For 7 films with (001) faces, the table gives the density of states near the Fermi level, work function and mean nearest-neighbour distance as PBE calculations in Quantum ESPRESSO yield them.

```
crystal           crystal structure                    film  DOS within 0.2 eV of the Fermi level (states/eV per atom)  work function (eV)  mean nearest-neighbour distance (Å)
PtIrSi2(001)                 P2_1/m                  18.3 Å                                                        0.2                 4.7                                 2.41
Hf2PtSi3(001)                     –  8 Å, Pt at the surface                                                        0.7                 4.8                                 2.52
Ta2NbSi3Ge3(001)                 C2                  20.1 Å                                                        0.6                 4.3                                 2.61
Ge(001)                       Pm-3m                  13.5 Å                                                        0.6                 4.4                                 2.67
Ag(001)                         fcc                   8.3 Å                                                        0.3                 4.2                                 2.90
NaHg(001)                      Cmcm                   8.0 Å                                                        0.4                 2.9                                 3.14
LaTe(001)                 rock salt                  16.2 Å                                                        0.6                 2.9                                 3.19
```

As a rule, the crystals with the larger work function show the smaller mean nearest-neighbour distance. Compare Hf2PtSi3(001) with PtIrSi2(001): the work function of Hf2PtSi3(001), 4.8 eV, exceeds that of PtIrSi2(001), 4.7 eV, yet the mean nearest-neighbour distance of Hf2PtSi3(001), 2.52 Å, is larger than the 2.41 Å of PtIrSi2(001).